## Calculated effective electron mass and transverse speed of sound for crystals that contain carbon

The effective electron mass and transverse speed of sound of 9 crystals that contain carbon were calculated with PBE, using GPAW 26.7.0, and are given in the table.

```json
[
  {"crystal": "CO2 (P4_12_12)", "electron mass (mₑ)": 1.0, "transverse speed of sound (km/s)": 6.546},
  {"crystal": "Ca4CSI2 (C2/m)", "electron mass (mₑ)": 0.5, "transverse speed of sound (km/s)": 2.610},
  {"crystal": "Si2CO6 (C2)", "electron mass (mₑ)": 0.5, "transverse speed of sound (km/s)": 4.742},
  {"crystal": "Ca4TeCI2 (C2/m)", "electron mass (mₑ)": 0.5, "transverse speed of sound (km/s)": 2.157},
  {"crystal": "NbGaC2 (P6_3mc)", "electron mass (mₑ)": 0.5, "transverse speed of sound (km/s)": 3.213},
  {"crystal": "GeC7 (P-43m)", "electron mass (mₑ)": 0.4, "transverse speed of sound (km/s)": 8.253},
  {"crystal": "SiC (wurtzite)", "electron mass (mₑ)": 0.4, "transverse speed of sound (km/s)": 7.618},
  {"crystal": "CaPbB4C4 (I422)", "electron mass (mₑ)": 0.3, "transverse speed of sound (km/s)": 3.888},
  {"crystal": "SnC (zinc blende)", "electron mass (mₑ)": 0.1, "transverse speed of sound (km/s)": 3.596}
]
```

Between effective electron mass and transverse speed of sound the table shows no evident link. Transverse speed of sound spans from 2.157 km/s for Ca4TeCI2 to 8.253 km/s for GeC7. The 3 crystals that contain calcium have a mean transverse speed of sound of 2.885 km/s, the rest 5.661 km/s.